## Calculated transverse speed of sound, longitudinal speed of sound and volume per atom of crystals of space group F-43m

We calculated the transverse speed of sound, longitudinal speed of sound and volume per atom of 6 crystals of space group F-43m with PBE in VASP. The results are collected in the table below.

```
crystal    transverse speed of sound (km/s)  longitudinal speed of sound (km/s)  volume per atom (Å³)
Be5Pd                                   5.2                               8.236                 8.954
MgZnRh4O8                               2.9                               6.154                11.439
Li4FeF7                                 2.6                               5.647                12.335
CsLiMoO4                                1.9                               3.884                22.092
HfGeO4                                  2.3                               6.002                26.095
CsRbSnBr6                               1.0                               1.888                38.255
```

Crystals with a larger volume per atom mostly have a lower transverse speed of sound. This is a tendency, not a strict rule. HfGeO4 and CsLiMoO4 do not follow this tendency. HfGeO4 has the larger volume per atom (26.095 Å³ against 22.092 Å³), but its transverse speed of sound is higher (2.3 km/s against 1.9 km/s). Among these crystals, the volume per atom ranges from 8.954 Å³ for Be5Pd to 38.255 Å³ for CsRbSnBr6.